We calculated the volume per atom, density of states near the Fermi level and lattice parameter b of 11 crystals of space group Immm that contain carbon. The method was r2SCAN, and the program was the unnamed code. The results are in the table. No calculation was needed for the mean atomic mass. The formula fixed it.

| crystal | volume per atom (Å³) | DOS within 0.2 eV of the Fermi level (states/eV per atom) | mean atomic mass (u) | b (Å) |
|---|---|---|---|---|
| V3CN2 | 8.732 | 0.706 | 32.14 | 4.09 |
| Ti2TaC3 | 10.481 | 0.253 | 52.12 | 4.38 |
| Ta2VC3 | 10.491 | 0.420 | 74.81 | 4.38 |
| Li3RuC4 | 10.469 | 0.291 | 21.24 | 4.41 |
| HfTi2C3 | 10.967 | 0.130 | 51.71 | 4.45 |
| Mg3RuC4 | 11.118 | 0.355 | 27.75 | 4.47 |
| Ta2NbC3 | 11.156 | 0.301 | 81.81 | 4.47 |
| TaNb2C3 | 11.207 | 0.319 | 67.13 | 4.47 |
| ZrTi2C3 | 11.168 | 0.134 | 37.17 | 4.48 |
| HfTa2C3 | 11.497 | 0.261 | 96.07 | 4.52 |
| Hf2Ta3C5 | 11.598 | 0.282 | 95.99 | 4.53 |

We saw a tendency in the table. Where the lattice parameter b was larger, the volume per atom was mostly larger too. The tendency failed for Li3RuC4 and Ta2VC3. Li3RuC4 had a larger lattice parameter b (4.41 Å against 4.38 Å). But its volume per atom of 10.469 Å³ was smaller than the 10.491 Å³ of Ta2VC3. Among the crystals that contain hafnium, 3 in all, the lattice parameter b averaged 4.50 Å. The remaining crystals averaged 4.39 Å. Of all the crystals, Hf2Ta3C5 reached the largest lattice parameter b: 4.53 Å. V3CN2 had the smallest lattice parameter b: 4.09 Å.